## Calculated Young's modulus and volume per atom for crystals that contain cadmium

For 17 crystals that contain cadmium, the Young's modulus and volume per atom were calculated with PET-OMAD-S using UPET, and the results are collected in the table.

| crystal | Young's modulus (GPa) | volume per atom (Å³) |
|---|---|---|
| Li2Cd4AuPt (R3m) | 50.03 | 17.2 |
| Cd3HgTe2Se2 (Pm) | 35.47 | 31.2 |
| ZnCd6Te6Se (Cm) | 40.03 | 32.4 |
| CdHg4S5 (R3m) | 38.43 | 25.2 |
| InCdAsS (R3m) | 56.10 | 26.6 |
| Cd4P6ICl (C2) | 59.44 | 22.7 |
| MgCdTe2 (Cm) | 32.28 | 33.8 |
| GaCdPd10As2 (Pmmm) | 157.81 | 15.5 |
| CaCdF4 (P4/mmm) | 91.44 | 13.2 |
| MgCdSeS (I2_12_12_1) | 40.36 | 25.3 |
| CdSn5S6 (C2/m) | 57.40 | 23.0 |
| ZnCd4HgTe4Se2 (P3m1) | 39.13 | 31.2 |
| MgZn2CdS4 (Pm) | 61.65 | 21.4 |
| MgAlIn3CdS8 (R3m) | 66.99 | 21.6 |
| Cd6SeS5 (P-3m1) | 89.83 | 20.2 |
| MgZn2CdTe4 (P3m1) | 43.57 | 30.8 |
| CdPbAs2 (Aem2) | 44.58 | 29.5 |

Crystals with a larger volume per atom mostly had a lower Young's modulus. MgZn2CdTe4 did not follow this tendency. Its volume per atom was larger than that of CdHg4S5 (30.8 Å³ against 25.2 Å³), yet its Young's modulus was higher, at 43.57 GPa against 38.43 GPa. The volume per atom ranged from 13.2 Å³ for CaCdF4 to 33.8 Å³ for MgCdTe2, so these two crystals had the smallest and the largest volume per atom in the set.